### Point defects in crystals that contain nitrogen compared by change in volume per atom, distance to the site's neighbours and density of states near the Fermi level

Using PBE in Quantum ESPRESSO, we computed the change in volume per atom, distance to the site's neighbours and density of states near the Fermi level of 10 point defects in crystals that contain nitrogen. The table summarizes what came out.

| crystal | crystal structure | defect | change in volume (%) | mean distance to neighbours (Å) | DOS within 0.4 eV of the Fermi level (states/eV per atom) |
|---|---|---|---|---|---|
| Zr4HfN5 | R-3m | 25% Sn | 16.4 | 3.11 | 0.212 |
| Hf3TiN4 | I4/mmm | O-doped, cell of 32 atoms | 0.3 | 2.35 | 0.376 |
| TaMoN | P4/nmm | 25% W | −0.8 | 2.21 | 0.315 |
| W4MoN5 | Amm2 | 20% S | 12.0 | 2.62 | 0.502 |
| Ti2N | I4_1/amd | P-doped, cell of 30 atoms | 4.0 | 2.27 | 0.536 |
| HfN | rock salt | S-doped, cell of 32 atoms | 3.1 | 2.47 | 0.308 |
| Ti5CN4 | R-3m | 25% O | 1.0 | 2.21 | 0.455 |
| TaN | NiAs type | P-doped, cell of 36 atoms | 2.9 | 2.35 | 0.185 |
| HfWN2 | P-6m2 | 11.1% Nb | 0.3 | 2.20 | 0.148 |
| Sc2TiAgN4 | P-6m2 | 25% C | 2.1 | 2.22 | 0.364 |

In most rows, a larger change in volume per atom is paired with a larger distance to the site's neighbours. Treat this as a tendency, not a rule. Sc2TiAgN4 with 25% C and O-doped Hf3TiN4 go against this tendency. The change in volume per atom of Sc2TiAgN4 with 25% C (2.1 %) is larger than that of O-doped Hf3TiN4 (0.3 %), yet its distance to the site's neighbours (2.22 Å) is smaller than the distance to the site's neighbours of O-doped Hf3TiN4 (2.35 Å). The largest distance to the site's neighbours in the table belongs to Zr4HfN5 with 25% Sn, and the smallest distance to the site's neighbours belongs to HfWN2 with 11.1% Nb.